We calculate the elastic constant C12 and maximum zone-centre phonon frequency without LO shift of 13 crystals with the rock-salt structure with PBE, using Quantum ESPRESSO, and collect the results in the table below. The column with the mean atomic mass follows from the formula and does not depend on the calculations.

```json
[
  {"crystal": "YBi", "mean atomic mass (u)": 148.94, "C12 (GPa)": 17, "max. phonon at Γ, no LO shift (cm⁻¹)": 138.2},
  {"crystal": "ScBi", "mean atomic mass (u)": 126.97, "C12 (GPa)": 22, "max. phonon at Γ, no LO shift (cm⁻¹)": 184.0},
  {"crystal": "LaSe", "mean atomic mass (u)": 108.94, "C12 (GPa)": 19, "max. phonon at Γ, no LO shift (cm⁻¹)": 176.1},
  {"crystal": "BaSe", "mean atomic mass (u)": 108.15, "C12 (GPa)": 14, "max. phonon at Γ, no LO shift (cm⁻¹)": 99.9},
  {"crystal": "TaN", "mean atomic mass (u)": 97.48, "C12 (GPa)": 141, "max. phonon at Γ, no LO shift (cm⁻¹)": 385.0},
  {"crystal": "SnAs", "mean atomic mass (u)": 96.82, "C12 (GPa)": 24, "max. phonon at Γ, no LO shift (cm⁻¹)": 81.0},
  {"crystal": "RbF", "mean atomic mass (u)": 52.23, "C12 (GPa)": 13, "max. phonon at Γ, no LO shift (cm⁻¹)": 133.2},
  {"crystal": "LiBr", "mean atomic mass (u)": 43.42, "C12 (GPa)": 18, "max. phonon at Γ, no LO shift (cm⁻¹)": 142.0},
  {"crystal": "CuO", "mean atomic mass (u)": 39.77, "C12 (GPa)": 168, "max. phonon at Γ, no LO shift (cm⁻¹)": 348.1},
  {"crystal": "VC", "mean atomic mass (u)": 31.48, "C12 (GPa)": 138, "max. phonon at Γ, no LO shift (cm⁻¹)": 543.7},
  {"crystal": "TiC", "mean atomic mass (u)": 29.94, "C12 (GPa)": 120, "max. phonon at Γ, no LO shift (cm⁻¹)": 513.5},
  {"crystal": "ScN", "mean atomic mass (u)": 29.48, "C12 (GPa)": 105, "max. phonon at Γ, no LO shift (cm⁻¹)": 282.0},
  {"crystal": "CaO", "mean atomic mass (u)": 28.04, "C12 (GPa)": 58, "max. phonon at Γ, no LO shift (cm⁻¹)": 257.0}
]
```

Of all entries, CuO shows the highest elastic constant C12 (168 GPa) and RbF the lowest (13 GPa). Sort the table by elastic constant C12, and the maximum zone-centre phonon frequency without LO shift mostly increases along with it. SnAs and YBi go against the tendency. The elastic constant C12 of SnAs is higher (24 GPa, compared with 17 GPa), and still its maximum zone-centre phonon frequency without LO shift is lower: 81.0 cm⁻¹ compared with 138.2 cm⁻¹.